The table lists work function and mean nearest-neighbour distance for 11 films with (111) faces. All values were calculated with PBE in Quantum ESPRESSO 7.5.

| crystal | crystal structure | film | work function (eV) | mean nearest-neighbour distance (Å) |
|---|---|---|---|---|
| Al(111) | fcc | 7.0 Å | 3.87 | 2.85 |
| Cu3Pt(111) | Cu3Au type | 4.3 Å | 5.05 | 2.57 |
| Al3Sn2(111) | – | 12 Å, Sn at the surface | 3.86 | 2.86 |
| LaIn3(111) | Cu3Au type | 11.1 Å | 3.56 | 3.32 |
| Tl(111) | bcc | 9.2 Å | 3.32 | 3.31 |
| ScAl3Pd2(111) | – | 14 Å, Sc at the surface | 2.91 | 2.58 |
| Ni(111) | fcc | 4.1 Å | 5.03 | 2.44 |
| Al3Cu2(111) | – | 12 Å, Cu at the surface | 4.64 | 2.60 |
| Co(111) | fcc | 12.2 Å | 5.04 | 2.44 |
| W(111) | – | 7 Å, W at the surface | 4.28 | 2.61 |
| Nb2Co3Ir3(111) | – | 9 Å, Co at the surface | 4.51 | 2.56 |

Work function and mean nearest-neighbour distance run in opposite directions, as a rule. A larger work function mostly comes with a smaller mean nearest-neighbour distance. Al(111) breaks the tendency. With 3.87 eV, its work function is larger than the 2.91 eV of ScAl3Pd2(111). Its mean nearest-neighbour distance of 2.85 Å is larger than the 2.58 Å of ScAl3Pd2(111).